### Calculated values of maximum gap near the Fermi level and maximum atomic spin moment for point defects in crystals that contain titanium

Using SIESTA with PBE, I obtained the maximum gap near the Fermi level and maximum atomic spin moment of 9 point defects in crystals that contain titanium, listed in the table below. The structures used here are those obtained from an earlier relaxation with PBEsol.

```
crystal,crystal structure,defect,max. gap near the Fermi level (eV),max. spin moment of an atom (μB)
Ti2CdSnO6,R3,"V-doped, cell of 40 atoms",0.8,2.3
CaTiO3,cubic perovskite,"Ti-on-Ca antisite, cell of 40 atoms",1.7,1.6
TiP2S6,Fdd2,"Ti interstitial, cell of 37 atoms",0.8,1.3
TiO2,P4_2/mnm,"Ti vacancy, −1.2% biaxial strain in the (001) plane, cell of 23 atoms",1.6,0.7
Ba4Ti2PtO10,Cmce,"H interstitial, cell of 35 atoms",0.7,0.5
MgTiO3,C2/m,"P-doped, cell of 30 atoms",1.5,0.3
Ti2Si3C5,Cm,"B-doped, cell of 30 atoms",0.5,0.3
MgTi2CdO6,R3,"Ta-doped, cell of 40 atoms",3.2,0.1
TiSiC2,P3m1,"Nb-doped, cell of 48 atoms",0.9,0.1
```

Of the crystals in the table, Ta-doped MgTi2CdO6 has the largest maximum gap near the Fermi level (3.2 eV) and B-doped Ti2Si3C5 the smallest (0.5 eV). Within this set, the maximum atomic spin moment and the maximum gap near the Fermi level vary without any evident connection. Averaged over the 6 crystals that contain oxygen, the maximum gap near the Fermi level is 1.6 eV. For the remaining crystals, the mean is 0.7 eV.